Listed below are 16 films that contain oxygen with their maximum atomic spin moment and surface energy, as calculated with PBEsol in the unnamed code.

| crystal | crystal structure | film | max. spin moment of an atom (μB) | surface energy (J/m²) |
|---|---|---|---|---|
| MgVO3(110) | Cmcm | 4.7 Å | 0.6 | 1.19 |
| Sr2NbRuO6(100) | I4/m | 11.1 Å | 0.6 | 1.40 |
| TiVO4(100) | P-42_1m | 4.6 Å | 0.6 | 0.82 |
| Na2LiNi3O6(001) | P-1 | 12.4 Å | 0.7 | 0.54 |
| HfVO4(100) | P2_1 | 14.4 Å | 1.0 | 1.23 |
| K4IrO4(100) | I4/m | 15.6 Å | 1.1 | 0.54 |
| Ba3IrO6(010) | C2/m | 12.0 Å | 1.2 | 0.71 |
| Mg4NiO5(100) | C2/m | 8.6 Å | 1.5 | 3.12 |
| NiWO4(010) | P2/c | 16.9 Å | 1.5 | 1.14 |
| CdCoO2(10-10) | R-3m | 4.4 Å | 2.0 | 0.85 |
| Mg4VO5(001) | I4/m | 4.2 Å | 2.2 | 1.05 |
| CoAs2O6(10-11) | P-31m | 9.1 Å | 2.6 | 0.90 |
| CaFeSO(11-20) | P6_3mc | 5.6 Å | 2.9 | 0.56 |
| Gd2SeO2(10-11) | P-3m1 | 9.0 Å | 6.8 | 1.49 |
| Gd2O3(11-20) | P-3m1 | 5.6 Å | 6.8 | 1.46 |
| GdNbO4(001) | I4_1/a | 8.3 Å | 6.9 | 0.87 |

Divided into the 3 crystals that contain gadolinium and the remaining ones, the table gave mean values of maximum atomic spin moment of 6.8 μB and 1.4 μB. The surface energy of a crystal here gave no useful indication of its maximum atomic spin moment.